# A table of change in volume per atom and distance to the site's neighbours for point defects in crystals that contain strontium

For 11 point defects in crystals that contain strontium, we calculated the change in volume per atom and distance to the site's neighbours using CHGNet 0.3.0 as implemented in the chgnet package, and the results are collected here.

```json
[
  {"crystal": "SrFe4Sb12", "crystal structure": "Im-3", "defect": "25% Ru", "change in volume (%)": 1.4, "mean distance to neighbours (Å)": 2.67},
  {"crystal": "K5Sr2Sb3", "crystal structure": "I4/mmm", "defect": "Ba-doped, cell of 30 atoms", "change in volume (%)": 1.3, "mean distance to neighbours (Å)": 3.93},
  {"crystal": "SrCu2O3", "crystal structure": "Cmmm", "defect": "8.33% F", "change in volume (%)": 1.1, "mean distance to neighbours (Å)": 2.11},
  {"crystal": "SrCu2Sb2", "crystal structure": "P4/nmm", "defect": "12.5% Bi", "change in volume (%)": 0.6, "mean distance to neighbours (Å)": 2.85},
  {"crystal": "SrHg2Si2", "crystal structure": "Imm2", "defect": "12.5% Al, −1.2% biaxial strain in the (001) plane", "change in volume (%)": 0.6, "mean distance to neighbours (Å)": 2.65},
  {"crystal": "SrRuP2O8", "crystal structure": "C2/m", "defect": "Si-doped, cell of 36 atoms", "change in volume (%)": 0.4, "mean distance to neighbours (Å)": 1.64},
  {"crystal": "Sr3Ti2O7", "crystal structure": "I4/mmm", "defect": "7.14% N", "change in volume (%)": 0.3, "mean distance to neighbours (Å)": 1.96},
  {"crystal": "SrCu2O2", "crystal structure": "I4_1/amd", "defect": "25% N", "change in volume (%)": -0.2, "mean distance to neighbours (Å)": 1.80},
  {"crystal": "SrAg2", "crystal structure": "Imma", "defect": "12.5% La", "change in volume (%)": -0.4, "mean distance to neighbours (Å)": 3.58},
  {"crystal": "Ba3SrNb2O9", "crystal structure": "P-3m1", "defect": "Mo-doped, cell of 30 atoms", "change in volume (%)": -1.0, "mean distance to neighbours (Å)": 1.92},
  {"crystal": "SrPd2Ge2", "crystal structure": "I4/mmm", "defect": "Ta-doped, cell of 25 atoms", "change in volume (%)": -3.0, "mean distance to neighbours (Å)": 3.35}
]
```

The distance to the site's neighbours does not follow the change in volume per atom in any obvious way here. For the 3 crystals that contain antimony, the change in volume per atom averages 1.1 %. The other crystals average -0.3 %. The change in volume per atom ranges from -3.0 % for Ta-doped SrPd2Ge2 to 1.4 % for SrFe4Sb12 with 25% Ru.